This entry lists 7 crystals of three elements together with their effective electron mass, Poisson's ratio and mean nearest-neighbour distance, which I obtained from GFN1-xTB calculations in tblite 0.8.0.

```
crystal   structure  electron mass (mₑ)  Poisson's ratio  mean nearest-neighbour distance (Å)
TiSi4C5       I-4m2               5.542            0.289                                 1.92
HfSi3C4        P3m1               3.688            0.390                                 1.96
Si5Ge6Sn         C2               0.338            0.294                                 2.47
B4AsP3        P-43m               0.439            0.173                                 1.99
Si5Ge6Sn         Pm               0.336            0.294                                 2.46
W2SeS3         P3m1               0.602            0.242                                 2.43
B5As2P3         R3m               0.447            0.174                                 1.99
```

Where the effective electron mass is larger, the mean nearest-neighbour distance tends to be smaller, with some exceptions. An exception I find is W2SeS3, whose effective electron mass (0.602 mₑ) is larger than that of B4AsP3 (0.439 mₑ) while its mean nearest-neighbour distance (2.43 Å) is larger than that of B4AsP3 (1.99 Å). In this set the mean nearest-neighbour distance is smallest for TiSi4C5 (1.92 Å) and largest for Si5Ge6Sn (C2) (2.47 Å).